# Calculated electron affinity and minimum direct gap of films that contain tellurium

Each row gives the calculated electron affinity and minimum direct gap for one of 14 films that contain tellurium. The calculations used HSEsol, run in VASP. The structures used here are those obtained by relaxation with r2SCAN.

```
crystal            crystal structure    film  electron affinity (eV)  minimum direct gap (eV)
GeSnTeSe(11-20)                  R3m   6.3 Å                    4.19                     1.30
Cd2Hg3Te3Se2(010)                 Cm   9.2 Å                    4.24                     1.53
ZnHg2Te3(010)                   Imm2   6.9 Å                    3.87                     1.67
Zn5TeSeS3(010)                  Imm2   3.9 Å                    2.95                     2.78
ZnHgTeSe(11-20)                  R3m   4.3 Å                    3.62                     2.38
Ag2HgSiTe4(100)                I-42m  15.7 Å                    4.71                     1.22
Cd5Te4S(11-20)                   R3m   9.0 Å                    3.87                     2.11
Cd2HgTeS2(11-20)                P3m1   8.6 Å                    4.21                     1.93
GeSn2Te2Se(11-20)               P3m1   8.5 Å                    4.00                     1.30
Cd5TeSe2S2(100)                I-4m2   8.6 Å                    4.08                     1.93
HgCdTe2(11-20)                  P3m1   6.9 Å                    3.79                     2.05
MgTe(001)                  rock salt   9.0 Å                    4.38                     1.96
Pb2TeS(11-20)                   R-3m   4.4 Å                    3.18                     2.24
Sc2GeTe4(100)                  I-4m2   8.7 Å                    3.96                     1.15
```

- At the two ends of the range in minimum direct gap stand Zn5TeSeS3(010), with 2.78 eV, and Sc2GeTe4(100), with 1.15 eV.
- The minimum direct gap and the electron affinity broadly move in opposite directions across the table.
- MgTe(001) and Sc2GeTe4(100) depart from this. MgTe(001) has the larger minimum direct gap (1.96 eV against 1.15 eV), yet its electron affinity is larger (4.38 eV against 3.96 eV).
- Crystals that contain germanium, 3 in number, show a mean minimum direct gap of 1.25 eV, while the others show 1.98 eV.